## Point defects in crystals that contain silicon: change in volume per atom and distance to the site's neighbours

The values in the following table, the change in volume per atom and distance to the site's neighbours of 10 point defects in crystals that contain silicon, were obtained from HSE06 calculations in the unnamed plane-wave code.

```
crystal     crystal structure                      defect  change in volume (%)  mean distance to neighbours (Å)
NiSi                    P2_13  In-doped, cell of 32 atoms                  2.41                            2.566
Pt2Si3               P6_3/mmc  As-doped, cell of 40 atoms                  0.62                            2.671
HfNi2Si2               I4/mmm                      25% Cu                  1.35                            2.302
YSi3                   I4/mmm                    12.5% Hf                 -1.62                            2.906
Hf5Si3               P6_3/mcm  Ga-doped, cell of 32 atoms                  0.49                            2.909
BaSi2               CdI2 type                    16.7% Na                 -1.39                            3.243
PtSi                     Pnma  Al-doped, cell of 32 atoms                  0.28                            2.659
WSi4C5                    R3m  Sn-doped, cell of 40 atoms                  2.10                            2.088
Ni2SiO4                spinel  As-doped, cell of 56 atoms                  1.57                            1.836
ZnCu2SiSe4             Pmn2_1  Ge-doped, cell of 32 atoms                  0.74                            2.381
```

The distance to the site's neighbours and the change in volume per atom largely run against each other: a larger distance to the site's neighbours usually comes with a smaller change in volume per atom. In-doped NiSi and HfNi2Si2 with 25% Cu provide a counterexample. The distance to the site's neighbours of In-doped NiSi is larger (2.566 Å against 2.302 Å), but the change in volume per atom of In-doped NiSi is larger (2.41 % against 1.35 %).

Among the crystals, 3 contain nickel. Their distance to the site's neighbours averages 2.235 Å, while that of the others averages 2.694 Å. Among these crystals, As-doped Ni2SiO4 has the smallest distance to the site's neighbours, 1.836 Å, and BaSi2 with 16.7% Na the largest, 3.243 Å. Although the distance to the site's neighbours of YSi3 with 12.5% Hf (2.906 Å) is close to that of Ga-doped Hf5Si3 (2.909 Å), their changes in volume per atom differ clearly: -1.62 % against 0.49 %.